# Crystals that contain carbon: volume per atom and minimum direct gap

The table lists the volume per atom and minimum direct gap of 10 crystals that contain carbon, calculated with PBE in VASP 6.6.1.

| crystal | structure | volume per atom (Å³) | minimum direct gap (eV) |
|---|---|---|---|
| ZrSi2C3 | P3m1 | 12.4 | 0.9 |
| NbGaC2 | R3m | 13.7 | 1.4 |
| PbCO3 | R3m | 13.9 | 3.4 |
| MgCO3 | Pnma | 9.9 | 4.6 |
| Si6GeC7 | I-4m2 | 10.7 | 1.4 |
| ScAuC | P6_3mc | 15.3 | 0.3 |
| SrCN2 | R-3m | 17.6 | 4.2 |
| LiGaC | P6_3/mmc | 12.6 | 1.5 |
| CaC2 | C2/c | 16.3 | 2.7 |
| ZrSiC2 | Cm | 12.3 | 0.3 |

There is no evident relation between minimum direct gap and volume per atom in these data. Mean minimum direct gap: 0.9 eV for the 3 crystals that contain silicon, 2.6 eV for the rest.